The volume per atom and band gap of 15 crystals of space group P-43m were calculated with WC in SIESTA 5.4.2 and are gathered in the table that follows. The mean atomic mass in the table is not a calculated result but follows directly from the chemical formula. Band gaps calculated with WC are usually smaller than measured ones.

| crystal | volume per atom (Å³) | band gap (eV) | mean atomic mass (u) |
|---|---|---|---|
| Cd3PbTe4 | 36.87 | 0.462 | 132 |
| Mg3HgTe4 | 34.14 | 1.366 | 98 |
| In4Sb3As | 33.55 | 0.000 | 112 |
| Al3GaSb4 | 29.54 | 0.455 | 80 |
| Hg4Se3S | 28.83 | 0.000 | 134 |
| ZnCd3Se4 | 26.94 | 0.719 | 90 |
| TaCu3Te4 | 25.49 | 1.020 | 110 |
| Al3InAs4 | 24.50 | 1.314 | 62 |
| Mg3SbAsP4 | 24.23 | 0.000 | 44 |
| Al4As3P | 22.62 | 1.276 | 45 |
| TaCu3Se4 | 22.32 | 1.592 | 86 |
| TaCu3S4 | 20.43 | 1.946 | 62 |
| ZnCd3O4 | 14.99 | 0.000 | 58 |
| CrReO4 | 13.61 | 0.000 | 50 |
| GaAl3N4 | 10.79 | 3.326 | 26 |

Sorting the table by volume per atom shows the mean atomic mass changing in the same direction in most cases, if not in all. Compare Mg3HgTe4 with Hg4Se3S. The former has the larger volume per atom, 34.14 Å³ against 28.83 Å³, but its mean atomic mass is lower, 98 u against 134 u. Al3GaSb4 and TaCu3Te4 likewise run against the tendency, since Al3GaSb4 combines the larger volume per atom of the two, 29.54 Å³ versus 25.49 Å³, with a mean atomic mass of 80 u that is lower than the 110 u found for TaCu3Te4. Replacing one element by the next one down its group raises the volume per atom at every step: TaCu3S4 20.43 Å³, TaCu3Se4 22.32 Å³, TaCu3Te4 25.49 Å³.